Crystals that contain nickel and their volume per atom, density and Fermi velocity

Using VASP 6.6.1 at the optB88-vdW level, we obtain the volume per atom, density and Fermi velocity for 9 crystals that contain nickel. The table below summarizes them.

| crystal | structure | volume per atom (Å³) | density (g/cm³) | mean Fermi velocity (×10⁵ m/s) |
|---|---|---|---|---|
| NiPtRu2 | P2/m | 13.7 | 13.843 | 3.02 |
| Fe2NiPt | P2/m | 12.7 | 11.932 | 3.08 |
| NiBi | NiAs type | 19.9 | 11.168 | 6.10 |
| TiNi3 | Cu3Au type | 11.7 | 7.969 | 1.69 |
| AlNi2Ag | F-43m | 13.2 | 7.955 | 5.71 |
| Ni3Si | Cu3Au type | 10.8 | 7.854 | 1.45 |
| AlNi2 | I4/mmm | 11.6 | 6.898 | 3.91 |
| CoNiO2 | R-3m | 9.7 | 6.423 | 2.37 |
| NiSi2 | fluorite | 13.6 | 4.674 | 7.17 |

Crystals with a higher Fermi velocity mostly have a larger volume per atom as well. Compare AlNi2Ag with NiPtRu2. The Fermi velocity of AlNi2Ag is higher (5.71 ×10⁵ m/s against 3.02 ×10⁵ m/s), while its volume per atom is smaller (13.2 Å³ against 13.7 Å³).